The table below contains 11 crystals of space group I-4 that contain tellurium, together with their band gap and lattice parameter a as calculated in CP2K 2026.2 with PBE.

| crystal | band gap (eV) | a (Å) |
|---|---|---|
| GaInHgTe4 | 0.700 | 6.440 |
| Li2AlGaTe4 | 1.719 | 6.359 |
| ZnIn2Te4 | 0.791 | 6.259 |
| Ba2WTeO8 | 2.827 | 5.743 |
| AlGaAg2Te4 | 0.472 | 6.438 |
| Li2AlInTe4 | 1.724 | 6.431 |
| ZnGa2Te4 | 0.976 | 6.083 |
| MgCu2SiTe4 | 0.376 | 6.143 |
| ZnHgSiTe4 | 1.225 | 6.420 |
| ZnGaInTe4 | 0.847 | 6.123 |
| AlGaCu2Te4 | 0.353 | 6.121 |

In this set of crystals, the band gap does not follow the lattice parameter a in any recognizable way. Of all crystals listed, GaInHgTe4 has the largest lattice parameter a (6.440 Å), while Ba2WTeO8 has the smallest (5.743 Å). For AlGaAg2Te4 and Li2AlInTe4, the lattice parameter a is nearly equal (6.438 Å and 6.431 Å), while the band gap differs markedly (0.472 eV and 1.724 eV). Calculations of this kind do not show whether all of these crystals can be made, and some of them exist only on paper.